# Crystals of three elements: Poisson's ratio and Young's modulus

Below you'll find 6 crystals of three elements with their Poisson's ratio and Young's modulus. These are calculated values. The method was PBEsol, run in Quantum ESPRESSO 7.5.

| crystal | Poisson's ratio | Young's modulus (GPa) |
|---|---|---|
| Hf2CoPd (Heusler) | 0.409 | 94.80 |
| Nb6IrSn (Pm-3) | 0.317 | 223.59 |
| SiGe2Sn3 (P3m1) | 0.281 | 69.92 |
| YIn2N3 (Immm) | 0.266 | 242.11 |
| Y2InN3 (Immm) | 0.258 | 245.38 |
| NaLi2Sb (Heusler) | 0.182 | 58.61 |

Young's modulus and Poisson's ratio don't seem to be related here in any clear way. Y2InN3 has the highest Young's modulus in the table, at 245.38 GPa. NaLi2Sb has the lowest, at 58.61 GPa.